Listed here are the maximum atomic spin moment and gap between filled and empty levels of 15 point defects in crystals that contain vanadium. Each value was computed with PBE in CP2K.

```
crystal,crystal structure,defect,max. spin moment of an atom (μB),gap between filled and empty levels (eV)
VInO4,Cmcm,16.7% Sn,0.45,0.179
Hf2TiVO8,Pm,"In-doped, cell of 24 atoms",0.55,0.175
NbVO5,Cc,10% N,0.77,0.227
LiMgVO4,Cmcm,"P-doped, cell of 28 atoms",0.82,0.000
LuVO4,I4_1/a,"H interstitial, cell of 25 atoms",0.98,0.163
Ta3VO10,Amm2,"O vacancy (site 5 of 6), cell of 27 atoms",1.05,0.000
TaNbV2O10,Pm,"O vacancy (site 8 of 8), cell of 27 atoms",1.24,0.125
Hf2VAlO8,I-4,"O vacancy (next to 1 V), cell of 23 atoms",1.47,0.000
KVCu2Se4,Ama2,12.5% Co,1.80,0.469
VBi2AsO8,I-4,"V-on-Bi antisite (site 2 of 2), cell of 24 atoms",2.12,0.463
Li5VP2O9,I4/mcm,"Li interstitial, cell of 35 atoms",2.56,0.000
VF2,P4_2/mnm,"H interstitial, cell of 25 atoms",3.06,0.589
V2Cr2O7,C2/m,"O interstitial, cell of 34 atoms",3.11,0.000
TiVO3,R-3,"Mn-doped, cell of 40 atoms",4.52,0.285
V2Mn2O7,C2/m,"In-doped, cell of 33 atoms",4.54,0.000
```

In this table, the gap between filled and empty levels does not clearly track the maximum atomic spin moment.